The table below lists the work function and density of states near the Fermi level of 6 films that contain antimony, all calculated with rev-vdW-DF2 in VASP 6.6.1. A relaxation with PBEsol preceded these calculations and provided the crystal structures.

| crystal | crystal structure | film | work function (eV) | DOS within 0.2 eV of the Fermi level (states/eV per atom) |
|---|---|---|---|---|
| TiGaSb(100) | Fdd2 | 5.3 Å | 4.60 | 0.78 |
| YSb(110) | rock salt | 6.5 Å | 4.16 | 0.44 |
| Th2SnSb(001) | – | 13 Å, Sn at the surface | 4.11 | 0.74 |
| Th2BiSb(001) | – | 13 Å, Bi at the surface | 3.93 | 0.76 |
| ThSb(001) | – | 13 Å, Sb at the surface | 3.80 | 0.79 |
| Th2SbAs(001) | – | 13 Å, As at the surface | 3.38 | 0.82 |

- If we order the crystals by density of states near the Fermi level, the work function mostly falls along the list.
- Check TiGaSb(100) and Th2SnSb(001) for yourself. TiGaSb(100) has the higher density of states near the Fermi level (0.78 states/eV per atom, against 0.74 states/eV per atom for Th2SnSb(001)), yet its work function (4.60 eV) is larger than that of Th2SnSb(001) (4.11 eV).
- The work function ranges from 3.38 eV for Th2SbAs(001) up to 4.60 eV for TiGaSb(100).